Results for point defects in crystals that contain tin: maximum atomic spin moment and gap between filled and empty levels

The table below gives the maximum atomic spin moment and gap between filled and empty levels of 6 point defects in crystals that contain tin, all calculated with WC in FLEUR. I should mention that the crystal structures were relaxed beforehand with r2SCAN, not with the method used here.

| crystal | crystal structure | defect | max. spin moment of an atom (μB) | gap between filled and empty levels (eV) |
|---|---|---|---|---|
| Ti2SnPbO6 | P4mm | 16.7% F | 0.55 | 0.000 |
| Si2GeSnO8 | Pm | 12.5% N | 0.57 | 0.473 |
| HfSnO4 | Pmn2_1 | 12.5% N | 0.58 | 0.302 |
| ZrSiGeSnO8 | Pm | 12.5% N | 0.58 | 0.759 |
| SnO2 | rutile | 25% Na | 0.62 | 0.000 |
| ZnSnP2 | I-42d | Mo-doped, cell of 40 atoms | 1.09 | 0.243 |

Mo-doped ZnSnP2 has the largest maximum atomic spin moment in the table, at 1.09 μB, and Ti2SnPbO6 with 16.7% F the smallest, at 0.55 μB. As far as this table goes, knowing the gap between filled and empty levels of a crystal tells you little about its maximum atomic spin moment.